Here we list 12 crystals that contain silicon together with their volume per atom and density. The values are results of PBE calculations that we run in the unnamed code.

```json
[
  {"crystal": "SiO2", "structure": "P4_2/mnm", "volume per atom (Å³)": 8.05, "density (g/cm³)": 4.1},
  {"crystal": "SiC", "structure": "Aea2", "volume per atom (Å³)": 10.55, "density (g/cm³)": 3.2},
  {"crystal": "SiN", "structure": "Pnnm", "volume per atom (Å³)": 12.75, "density (g/cm³)": 2.7},
  {"crystal": "MoSi4", "structure": "Fmmm", "volume per atom (Å³)": 16.24, "density (g/cm³)": 4.3},
  {"crystal": "RuSi4Ge2", "structure": "Cmcm", "volume per atom (Å³)": 16.39, "density (g/cm³)": 5.2},
  {"crystal": "Si3Ge2", "structure": "P-6m2", "volume per atom (Å³)": 16.54, "density (g/cm³)": 4.6},
  {"crystal": "Si2Se", "structure": "cubic Laves", "volume per atom (Å³)": 17.47, "density (g/cm³)": 4.3},
  {"crystal": "HfSi3O8", "structure": "P-4", "volume per atom (Å³)": 18.74, "density (g/cm³)": 2.9},
  {"crystal": "MgSi2N2", "structure": "R-3m", "volume per atom (Å³)": 22.23, "density (g/cm³)": 1.6},
  {"crystal": "Mg5SiSb2", "structure": "P4/mmm", "volume per atom (Å³)": 24.57, "density (g/cm³)": 3.3},
  {"crystal": "Sc2Si2Se", "structure": "I4/mmm", "volume per atom (Å³)": 32.40, "density (g/cm³)": 2.3},
  {"crystal": "Si2Sn5", "structure": "P4/mmm", "volume per atom (Å³)": 33.47, "density (g/cm³)": 4.6}
]
```

In this table, density and volume per atom show no clear relation. We get the density by dividing the mean atomic mass by the volume per atom. If the mass is in u and the volume in Å³, a factor of 1.6605 converts the result to g/cm³. For volume per atom, the values run between 8.05 Å³ for SiO2 and 33.47 Å³ for Si2Sn5.